# Lattice parameter c and band gap of crystals of space group R-3 that contain oxygen

The lattice parameter c and band gap of 6 crystals of space group R-3 that contain oxygen are given below. Each value is a calculated result. The calculations used PBE+D3 in SIESTA.

```
crystal     c (Å)  band gap (eV)
AlGaO3     13.334          3.718
SiSnPb2O6  13.547          1.047
ZnSnO3     14.126          1.181
LiBiO3     14.398          0.840
SrSnO3     16.284          2.554
CaCdC2O6   16.692          3.526
```

The lattice parameter c ranges from 13.334 Å to 16.692 Å. The low end is AlGaO3. The high end is CaCdC2O6. In this table, the lattice parameter c and the band gap show no clear relation.